Calculations with PET-MAD-S 1.6 in UPET give the minimum optical phonon frequency and formation energy shown here. The set holds 9 crystals of space group Amm2 that contain fluorine. One column is different. The mean atomic mass comes from the formula, not from the calculations.

| crystal | min. optical phonon at Γ (cm⁻¹) | mean atomic mass (u) | formation energy (eV/atom) |
|---|---|---|---|
| Mg4H7F | 121.89 | 10.3 | -0.686 |
| NaLiB2F8 | -28.94 | 17.0 | -3.178 |
| MgCuH3F | 119.60 | 18.3 | -0.671 |
| MgZnH3F | 83.83 | 18.6 | -0.831 |
| MgCdH3F | 93.04 | 26.5 | -0.798 |
| VTlF8 | 37.90 | 40.7 | -2.537 |
| TlSbF8 | 19.60 | 47.8 | -2.227 |
| PSe2F | -482.30 | 52.0 | -0.541 |
| Ag2BrF | -30.99 | 78.7 | -0.777 |

Compare the two ends. Mg4H7F shows the highest minimum optical phonon frequency, 121.89 cm⁻¹. PSe2F shows the lowest minimum optical phonon frequency, -482.30 cm⁻¹. Crystals with a higher minimum optical phonon frequency mostly have a lower mean atomic mass. The trend is not strict. One exception is MgCdH3F compared with NaLiB2F8. The minimum optical phonon frequency of MgCdH3F is higher (93.04 cm⁻¹ against -28.94 cm⁻¹). Its mean atomic mass, 26.5 u, is still higher than the 17.0 u of NaLiB2F8. Of the crystals listed, 4 contain hydrogen. On average their minimum optical phonon frequency is 104.59 cm⁻¹, against -96.95 cm⁻¹ for the rest. A minus sign marks an imaginary phonon frequency in this table. Such a mode shows that the structure is not stable in this form.